### Point defects in crystals that contain zirconium, change in volume per atom, distance to the site's neighbours and gap between filled and empty levels

Listed below are change in volume per atom, distance to the site's neighbours and gap between filled and empty levels of 10 point defects in crystals that contain zirconium. All values were calculated with HSE06 using the unnamed code.

| crystal | crystal structure | defect | change in volume (%) | mean distance to neighbours (Å) | gap between filled and empty levels (eV) |
|---|---|---|---|---|---|
| ZrSiO4 | I4_1/a | Ge-doped, cell of 48 atoms | 0.8 | 1.75 | 6.0 |
| SrZrO3 | Pnma | S-doped, cell of 40 atoms | 2.8 | 2.42 | 4.6 |
| Ba2ZrO4 | I4/mmm | S-doped, cell of 35 atoms | 4.3 | 2.48 | 4.2 |
| BaZrO3 | I4/mcm | V-doped, cell of 40 atoms | -2.0 | 1.98 | 3.1 |
| ZrZnN2 | P3m1 | P-doped, cell of 36 atoms | 2.7 | 2.47 | 2.8 |
| ZrO2 | P2_1/c | 25% Ru | -2.2 | 2.15 | 1.7 |
| Zr3TiO8 | P-43m | Bi-doped, cell of 48 atoms | 1.9 | 2.09 | 1.3 |
| LiZrAlPd | F-43m | Na-doped, cell of 32 atoms | 1.2 | 2.80 | 1.1 |
| ScZrAgSe4 | Imma | Al-doped, cell of 28 atoms | -1.3 | 2.58 | 1.0 |
| ScZrAgS4 | Imma | Cl-doped, cell of 28 atoms | 0.3 | 2.77 | 0.0 |

At the ends of the gap between filled and empty levels range stand Cl-doped ScZrAgS4, with 0.0 eV, and Ge-doped ZrSiO4, with 6.0 eV. Crystals with a larger distance to the site's neighbours mostly have a smaller gap between filled and empty levels. The tendency fails for S-doped Ba2ZrO4 and Bi-doped Zr3TiO8: distance to the site's neighbours 2.48 Å against 2.09 Å, gap between filled and empty levels 4.2 eV against 1.3 eV. The crystal with the larger distance to the site's neighbours, S-doped Ba2ZrO4, has the larger gap between filled and empty levels.